Crystals of space group Imm2: maximum zone-centre phonon frequency without LO shift, density and mean nearest-neighbour distance

Listed below are 9 crystals of space group Imm2 with their maximum zone-centre phonon frequency without LO shift, density and mean nearest-neighbour distance, as obtained from PET-MAD-S 1.6 calculations in UPET 0.3.1. The mean atomic mass follows directly from the formula of each crystal and is not a result of the calculations. Whether each of these crystals can be synthesized is not established by these calculations, and some are known only as hypothetical structures.

```
crystal      mean atomic mass (u)  max. phonon at Γ, no LO shift (cm⁻¹)  density (g/cm³)  mean nearest-neighbour distance (Å)
AlGa2Sb2As                   80.8                                   344            4.993                               2.5730
HfNbVN3                      60.7                                   590            9.607                               2.1326
Ga2In3P5                     63.9                                   363            4.533                               2.4296
Al5Sb2As3                    60.3                                   356            3.941                               2.5056
Si3GeSn2                     65.7                                   438            4.338                               2.5015
LiInCuS3                     46.9                                   385            4.141                               2.3572
Zr2HfTiN4                    58.1                                   659            8.537                               2.2256
Al2Ga2InAs5                  68.3                                   382            4.740                               2.4793
GeSn3Pb2                    140.5                                   203            6.598                               2.8137
```

Where the mean nearest-neighbour distance is larger, the maximum zone-centre phonon frequency without LO shift is mostly lower. An exception is Si3GeSn2: its mean nearest-neighbour distance is larger than that of Ga2In3P5 (2.5015 Å against 2.4296 Å), but its maximum zone-centre phonon frequency without LO shift is higher (438 cm⁻¹ against 363 cm⁻¹).